## Calculated elastic constant C12, lattice parameter a and minimum optical phonon frequency across crystals with the cubic perovskite structure that contain oxygen

For 17 crystals with the cubic perovskite structure that contain oxygen, we calculated elastic constant C12, lattice parameter a and minimum optical phonon frequency with MACE-MPA-0 as implemented in MACE, and the results are collected below.

```
crystal  C12 (GPa)   a (Å)  min. optical phonon at Γ (cm⁻¹)
LaAlO3      133.61  3.8146                            125.5
BaRuO3      128.33  4.0635                            124.4
BaSnO3       76.01  4.1841                            113.8
BaTaO3       95.18  4.1341                            107.7
SrRuO3      136.47  3.9812                             81.1
YAlO3       113.59  3.7114                            −47.1
SrPbO3       55.45  4.2866                            −90.7
GdTiO3      137.25  3.9167                            −95.8
CaNbO3       99.12  4.0382                           −137.8
TiInO3      170.25  3.9384                           −141.3
AlInO3       99.77  3.7343                           −166.0
ZrCdO3       93.45  4.1540                           −182.3
TiBiO3      133.01  3.9642                           −188.7
TiSnO3      130.34  3.9435                           −196.0
KNbO3        70.38  4.0569                           −217.9
MgPbO3       58.90  4.1749                           −234.7
ScAlO3      114.09  3.6325                           −249.2
```

The highest minimum optical phonon frequency in the table belongs to LaAlO3 (125.5 cm⁻¹), the lowest to ScAlO3 (−249.2 cm⁻¹). There is no obvious pattern linking the elastic constant C12 to the minimum optical phonon frequency in these results. For YAlO3 the elastic constant C12 is 113.59 GPa, for ScAlO3 it is 114.09 GPa, which is nearly the same. The minimum optical phonon frequency, however, is −47.1 cm⁻¹ for YAlO3 and −249.2 cm⁻¹ for ScAlO3. The phonon table uses a common convention, where imaginary frequencies are written with a minus sign. Such a frequency means the structure cannot stay stable in this form.